# Defect formation energy, gap between filled and empty levels, maximum shift of a host atom and outward shift of the neighbours of oxygen vacancies in crystals that contain oxygen: calculated values

The table below lists the defect formation energy, gap between filled and empty levels, maximum shift of a host atom and outward shift of the neighbours of 12 oxygen vacancies in crystals that contain oxygen. All values were calculated with PBEsol in the unnamed plane-wave code.

```
crystal,crystal structure,defect,defect formation energy (eV),gap between filled and empty levels (eV),max. shift of a host atom (Å),mean outward shift of neighbours (Å)
K3TaO8,I-42m,"O vacancy (5-fold site), cell of 23 atoms",0.017,3.24,0.61,-0.609
Ba2In2O5,Ima2,"O vacancy (site 1 of 3), cell of 35 atoms",3.354,1.43,0.38,-0.336
AlGa2InO6,R3,"O vacancy (site 1 of 2), cell of 39 atoms",4.138,2.03,0.49,-0.083
Mg5Cd2O7,C2/m,"O vacancy (site 4 of 4), cell of 41 atoms",4.202,2.02,0.73,-0.078
VSeO4,P2_1/c,"O vacancy (next to 1 Se and 2 V), cell of 47 atoms",3.446,0.19,0.23,-0.056
SnO2,Pbcn,"O vacancy, cell of 47 atoms",3.866,1.13,0.21,-0.051
Os3Sn15O14,Cm,"O vacancy (site 6 of 10), cell of 31 atoms",3.542,1.42,0.36,-0.044
TaAlO4,Pbcn,"O vacancy (next to 2 Al and 1 Ta), cell of 47 atoms",6.802,0.87,0.13,-0.040
MgZnO2,P3m1,"O vacancy (site 5 of 6), cell of 47 atoms",5.269,0.69,0.12,-0.035
ScTaO4,P2/c,"O vacancy (next to 2 Sc and 1 Ta), cell of 23 atoms",6.780,0.86,0.07,-0.008
ZrTi3O8,Pm,"O vacancy (site 8 of 8), cell of 23 atoms",5.314,0.30,0.22,0.017
Ba3SrMo4O16,P1,"O vacancy (site 16 of 16), cell of 23 atoms",5.208,1.25,0.20,0.074
```

A larger maximum shift of a host atom is, for the most part, accompanied by a smaller outward shift of the neighbours. The O vacancy in ZrTi3O8 and the O vacancy in TaAlO4 do not follow the tendency. The maximum shift of a host atom is 0.22 Å for the O vacancy in ZrTi3O8 and 0.13 Å for the O vacancy in TaAlO4, so larger for the O vacancy in ZrTi3O8, while the outward shift of the neighbours of the O vacancy in ZrTi3O8 (0.017 Å) is larger than that of the O vacancy in TaAlO4 (−0.040 Å).

The defect energies apply to neutral defects and are referenced to atoms exchanged with the pure elements.